Computed maximum atomic spin moment and formation energy of some crystals of four elements

For 6 crystals of four elements, the following table gives the maximum atomic spin moment and formation energy. All values were calculated with PBEsol, using VASP 6.6.1. Calculations of this kind do not show whether all of these crystals can actually be made, and some of them exist only on paper.

```
crystal,structure,max. spin moment of an atom (μB),formation energy (eV/atom)
VMnBiAs,P3m1,2.936,0.02
ZrTi2TaO8,Cmm2,0.441,-3.14
Mn2CdPtSb2,Cm,3.998,0.12
Mn2GaCo4Pb,R-3m,2.932,0.01
Fe3CoNi4Pt4,Pmm2,2.973,-0.15
Sr2TiReO6,Fm-3m,0.159,-2.72
```

By and large, formation energy and maximum atomic spin moment rise together in this table, with a higher formation energy usually meaning a larger maximum atomic spin moment. The tendency has exceptions. One is VMnBiAs, which has a higher formation energy than Fe3CoNi4Pt4 (0.02 eV/atom against -0.15 eV/atom) but a maximum atomic spin moment of 2.936 μB, smaller than the 2.973 μB of Fe3CoNi4Pt4.